## Calculated distance to the site's neighbours and change in volume per atom of point defects in crystals that contain platinum

Here I collect 12 point defects in crystals that contain platinum together with their distance to the site's neighbours and change in volume per atom. All values come from my own PET-OMAD-S calculations in UPET.

| crystal | crystal structure | defect | mean distance to neighbours (Å) | change in volume (%) |
|---|---|---|---|---|
| BaPtSb | P-6m2 | Ga-doped, cell of 24 atoms | 2.492 | -1.226 |
| PdPtS2 | Pmm2 | In-doped, cell of 24 atoms | 2.578 | 3.007 |
| Al2Pt | antifluorite | Zn-doped, cell of 24 atoms | 2.584 | -0.020 |
| Ni3PtSi2Ge2 | P4mm | 25% Al, −1% biaxial strain in the (001) plane | 2.611 | 0.795 |
| PdPt3Si4 | Pm | Ga-doped, cell of 32 atoms | 2.641 | 0.274 |
| PdPt3Si3Ge | Pm | 16.7% As, +1.5% biaxial strain in the (100) plane | 2.667 | 1.308 |
| PdPt | R-3m | Cu-doped, cell of 32 atoms | 2.716 | -0.617 |
| Al4CuPt3 | R3 | 6.25% Cd | 2.717 | 1.220 |
| Pd3Pt5 | P2/m | 8.33% In | 2.776 | 0.900 |
| Al7Pt3WMo | P312 | 16.7% Ga | 2.780 | 0.367 |
| LiMg2Pt | R-3m | 12.5% Pd, +2% biaxial strain in the (111) plane | 2.822 | 0.126 |
| BaPtSi3 | I4mm | K-doped, cell of 25 atoms | 3.322 | -0.806 |

If we sort the table by distance to the site's neighbours, Ga-doped BaPtSb comes at one end with 2.492 Å and K-doped BaPtSi3 at the other with 3.322 Å. If there is a connection between distance to the site's neighbours and change in volume per atom in these crystals, the table does not show it clearly. A near match in distance to the site's neighbours, 2.716 Å for Cu-doped PdPt and 2.717 Å for Al4CuPt3 with 6.25% Cd, does not carry over to the change in volume per atom, which is -0.617 % and 1.220 %.